For 13 point defects in crystals that contain niobium, we calculated the maximum gap near the Fermi level and maximum atomic spin moment with HSE06, using VASP, and the results are collected in the table below. The crystal structures used here had been relaxed beforehand with a different method, r2SCAN.

| crystal | crystal structure | defect | max. gap near the Fermi level (eV) | max. spin moment of an atom (μB) |
|---|---|---|---|---|
| Ba2NbFeO6 | Fm-3m | Sn-doped, cell of 40 atoms | 1.952 | 4.232 |
| Y2TaNbO8 | C2 | Nb-on-Y antisite (site 1 of 2), cell of 24 atoms | 2.873 | 1.642 |
| LiNbO2 | P6_3/mmc | 25% Ti | 2.265 | 0.852 |
| LiNbO3 | R3c | Lu-doped, cell of 40 atoms | 2.316 | 0.706 |
| NbAlO4 | C2/m | Hf-doped, cell of 36 atoms | 3.073 | 0.692 |
| TaNbO5 | P2_1/m | 5% N | 1.759 | 0.570 |
| Lu2TaNbO8 | P2 | Lu vacancy (site 2 of 2), cell of 23 atoms | 2.356 | 0.471 |
| LaYNb2O8 | C2 | 25% Zr | 4.440 | 0.337 |
| Ba3Nb2O8 | R-3m | Sn-doped, cell of 26 atoms | 4.449 | 0.301 |
| NbInO4 | P2/c | Cd-doped, cell of 24 atoms | 4.249 | 0.191 |
| Ba2LaNbO6 | C2/m | 25% Sn | 4.184 | 0.134 |
| LaNbO4 | C2/c | Sr-doped, cell of 24 atoms | 5.352 | 0.111 |
| KNbO3 | Amm2 | Sn-doped, cell of 40 atoms | 3.370 | 0.073 |

Crystals with a larger maximum atomic spin moment tend to have a smaller maximum gap near the Fermi level. The trend does not hold for the Nb-on-Y antisite in Y2TaNbO8 and TaNbO5 with 5% N. Although the maximum atomic spin moment of the Nb-on-Y antisite in Y2TaNbO8, 1.642 μB, is larger than that of TaNbO5 with 5% N, 0.570 μB, its maximum gap near the Fermi level is larger, at 2.873 eV against 1.759 eV. The comparison of Sn-doped Ba3Nb2O8 with Sn-doped KNbO3 departs from the tendency as well, since Sn-doped Ba3Nb2O8 has the larger maximum atomic spin moment, 0.301 μB compared with 0.073 μB, while its maximum gap near the Fermi level is larger, at 4.449 eV against 3.370 eV. The maximum atomic spin moment ranges from 0.073 μB for Sn-doped KNbO3 up to 4.232 μB for Sn-doped Ba2NbFeO6.